# Calculation results for point defects in crystals that contain silicon, change in volume per atom, density of states near the Fermi level and distance to the site's neighbours

The table covers 8 point defects in crystals that contain silicon. Its columns give the change in volume per atom, density of states near the Fermi level and distance to the site's neighbours. Every value comes from a calculation with PBEsol in GPAW.

| crystal | crystal structure | defect | change in volume (%) | DOS within 0.4 eV of the Fermi level (states/eV per atom) | mean distance to neighbours (Å) |
|---|---|---|---|---|---|
| Cr3Si | Pm-3n | 16.7% Nb | 7.81 | 0.660 | 2.6773 |
| Nb4NiSi | P4/mcc | Pt-doped, cell of 24 atoms | 1.72 | 0.858 | 2.6360 |
| ZrTiSi2 | Pmn2_1 | 6.25% Ge | 0.43 | 0.365 | 2.6648 |
| PdPt3Si3Ge | Pm | 16.7% Al | 0.29 | 0.240 | 2.6514 |
| CaSi2 | R-3m | As-doped, cell of 24 atoms | -0.05 | 0.267 | 2.5147 |
| SiSn2Pb | Pmm2 | 12.5% In | -0.87 | 0.150 | 2.6881 |
| WMoSi4 | Imma | 25% Mn | -1.61 | 0.183 | 2.5600 |
| WSiC2 | P3m1 | 11.1% B | -1.96 | 0.332 | 1.7259 |

In most pairs of crystals, the one with the higher density of states near the Fermi level also has the larger change in volume per atom. WSiC2 with 11.1% B and PdPt3Si3Ge with 16.7% Al break the tendency. With 0.332 states/eV per atom, the density of states near the Fermi level of WSiC2 with 11.1% B is higher than the 0.240 states/eV per atom of PdPt3Si3Ge with 16.7% Al. Its change in volume per atom, -1.96 %, is smaller than the 0.29 % of PdPt3Si3Ge with 16.7% Al. The change in volume per atom is largest for Cr3Si with 16.7% Nb and smallest for WSiC2 with 11.1% B. The values are 7.81 % and -1.96 %.